### Crystals of space group Pm that contain germanium and their calculated formation energy and mean nearest-neighbour distance

These 14 crystals of space group Pm that contain germanium are listed with their formation energy and mean nearest-neighbour distance, which we calculated with PBE in GPAW. The mean atomic mass is not a calculated result. It follows directly from the formula.

<table>
<tr><th>crystal</th><th>formation energy (eV/atom)</th><th>mean atomic mass (u)</th><th>mean nearest-neighbour distance (Å)</th></tr>
<tr><td>Ge3SnC4</td><td>0.606</td><td>48</td><td>1.8126</td></tr>
<tr><td>Si5Ge2SnC4</td><td>0.383</td><td>38</td><td>1.9993</td></tr>
<tr><td>Si2GeC</td><td>0.284</td><td>35</td><td>2.0152</td></tr>
<tr><td>Si5Ge5SnC</td><td>0.218</td><td>53</td><td>2.2735</td></tr>
<tr><td>GeSn3C2</td><td>0.704</td><td>75</td><td>2.2820</td></tr>
<tr><td>Ni3PtSi3Ge</td><td>-0.470</td><td>66</td><td>2.3431</td></tr>
<tr><td>Ta4Ge3C</td><td>0.171</td><td>119</td><td>2.3672</td></tr>
<tr><td>CoNiPd2Si2Ge2</td><td>-0.391</td><td>66</td><td>2.3854</td></tr>
<tr><td>Ni2PdRuGe4</td><td>-0.318</td><td>77</td><td>2.4269</td></tr>
<tr><td>V2Pd2Si3Ge</td><td>-0.344</td><td>59</td><td>2.4392</td></tr>
<tr><td>Pt3IrSi2Ge2</td><td>-0.554</td><td>122</td><td>2.4486</td></tr>
<tr><td>PdPt3Si2Ge2</td><td>-0.546</td><td>112</td><td>2.4699</td></tr>
<tr><td>ZrSi2Ge4Pb</td><td>0.066</td><td>81</td><td>2.5707</td></tr>
<tr><td>Ti3PdSi2Ge2</td><td>-0.375</td><td>56</td><td>2.5721</td></tr>
</table>

A larger mean nearest-neighbour distance usually comes with a lower formation energy here, with some exceptions. Compare ZrSi2Ge4Pb and Ni3PtSi3Ge. The mean nearest-neighbour distance of ZrSi2Ge4Pb is larger (2.5707 Å against 2.3431 Å), but its formation energy is higher (0.066 eV/atom against -0.470 eV/atom). Ti3PdSi2Ge2 has the largest mean nearest-neighbour distance in the table, 2.5721 Å, while Ge3SnC4 has the smallest, 1.8126 Å. Same mean nearest-neighbour distance roughly, 2.3672 Å for Ta4Ge3C and 2.3854 Å for CoNiPd2Si2Ge2, but a clear gap in formation energy, 0.171 eV/atom against -0.391 eV/atom.